### Computed mean nearest-neighbour distance and density of crystals that contain indium

I computed mean nearest-neighbour distance and density for 12 crystals that contain indium with PBEsol+D3, using SIESTA 5.4.2. The results are in the table. The mean atomic mass column comes straight from the formula.

\begin{tabular}{lrrrr}
\hline
crystal & structure & mean nearest-neighbour distance (Å) & mean atomic mass (u) & density (g/cm³) \\
\hline
In2HgSe4 & I-4 & 2.617 & 106.6 & 6.49 \\
AlIn2N3 & Cmc2\_1 & 1.981 & 49.8 & 6.07 \\
GaInTe2 & P-6m2 & 2.674 & 109.9 & 5.70 \\
GaInSb2 & Ima2 & 2.697 & 107.0 & 5.64 \\
In4SbAs3 & Amm2 & 2.658 & 100.7 & 5.63 \\
GaIn3Sb2As2 & P-4m2 & 2.655 & 100.9 & 5.61 \\
In4Se3S & P3m1 & 2.623 & 91.0 & 5.50 \\
In4Te2SeS & P3m1 & 2.711 & 103.2 & 5.47 \\
AlIn4SbAs4 & I-4 & 2.569 & 90.8 & 5.37 \\
GaIn3Se3S & P3m1 & 2.580 & 85.4 & 5.30 \\
GaInSbP & Ima2 & 2.519 & 84.3 & 5.21 \\
Ga3In2P5 & I-4m2 & 2.406 & 59.4 & 4.45 \\
\hline
\end{tabular}

Of all entries, In4Te2SeS has the largest mean nearest-neighbour distance (2.711 Å) and AlIn2N3 the smallest (1.981 Å). The mean atomic mass and the mean nearest-neighbour distance tend to rise together in this table. In2HgSe4 and In4SbAs3 go against this. In2HgSe4 has the higher mean atomic mass (106.6 u against 100.7 u), yet its mean nearest-neighbour distance is smaller: 2.617 Å against 2.658 Å.